# Calculated change in volume per atom and substitution energy of lead-doped crystals

I ran MACE-MPA-0 calculations in MACE for 15 lead-doped crystals. The table gives the resulting change in volume per atom and substitution energy for each of them.

```
crystal         crystal structure                      defect  change in volume (%)  substitution energy (eV)
InTe                    rock salt  Pb-doped, cell of 32 atoms                   0.9                      −0.1
Mg5Al3                       Amm2  Pb-doped, cell of 64 atoms                   1.2                       0.1
GaAgSe2                     I-42d  Pb-doped, cell of 32 atoms                   2.4                       0.2
GaSb                  zinc blende  Pb-doped, cell of 32 atoms                   1.9                       0.8
Al10WMo                      P312  Pb-doped, cell of 36 atoms                   1.7                       2.1
Sc2Ge2Te4Se                    Cm  Pb-doped, cell of 36 atoms                   2.6                       2.2
Al5Mo                      P6_322  Pb-doped, cell of 36 atoms                   2.0                       2.4
LiCdC12                    P6/mmm  Pb-doped, cell of 56 atoms                  −4.8                       2.6
Ti2ReB2                    P4/mbm  Pb-doped, cell of 30 atoms                   2.5                       3.1
ZrSe                    NiAs type  Pb-doped, cell of 36 atoms                   2.1                       3.1
GaN                   zinc blende  Pb-doped, cell of 32 atoms                   3.1                       3.6
Sc2CdS4                       I-4  Pb-doped, cell of 35 atoms                   2.4                       3.7
Ba3Na2SrLi2H12              P-4m2  Pb-doped, cell of 40 atoms                   8.1                       4.1
HfTi2CN2                   I4/mmm  Pb-doped, cell of 30 atoms                   4.0                       6.7
TaVC2                        R-3m  Pb-doped, cell of 28 atoms                   2.9                       6.9
```

The substitution energy ranges from −0.1 eV for Pb-doped InTe up to 6.9 eV for Pb-doped TaVC2. I see a tendency for change in volume per atom and substitution energy to go up together, with some exceptions. There are exceptions, such as Pb-doped GaAgSe2 and Pb-doped LiCdC12: Pb-doped GaAgSe2 has the larger change in volume per atom (2.4 % against −4.8 %), yet its substitution energy is lower (0.2 eV against 2.6 eV). Averaged over the 3 crystals that contain carbon, the substitution energy is 5.4 eV, against 2.1 eV for the rest.

For the defect energies, the defects are neutral and any atom added or removed is exchanged with its pure element.